## Crystals that contain oxygen: calculated volume per atom and density

We calculated the volume per atom and density of 9 crystals that contain oxygen with PBE in the unnamed code. The results are collected in the table.

| crystal | volume per atom (Å³) | density (g/cm³) |
|---|---|---|
| Rb5AlO4 (P-43m) | 33.4 | 2.58 |
| Sc2SO (P4/mmm) | 14.8 | 3.88 |
| Nb3Si2O (P-6m2) | 15.8 | 6.14 |
| Zn5O (P-6m2) | 13.9 | 6.85 |
| Cd2BiO2 (P4/mmm) | 21.6 | 7.17 |
| LaHfO (Immm) | 25.4 | 7.27 |
| CaHf7O15 (P1) | 12.5 | 8.83 |
| Ta2SiO3 (P-62m) | 11.8 | 10.31 |
| TaTlO4 (P4/mmm) | 11.6 | 10.72 |

The largest volume per atom belongs to Rb5AlO4 (33.4 Å³). The smallest belongs to TaTlO4 (11.6 Å³). In general, the density is lower where the volume per atom is larger. LaHfO does not follow this tendency: its volume per atom is larger than that of Sc2SO (25.4 Å³ compared with 14.8 Å³), yet its density is higher (7.27 g/cm³ compared with 3.88 g/cm³). Because its mean atomic mass of 111.1 u exceeds the 34.5 u of Sc2SO, LaHfO has the higher density, although its volume per atom is larger.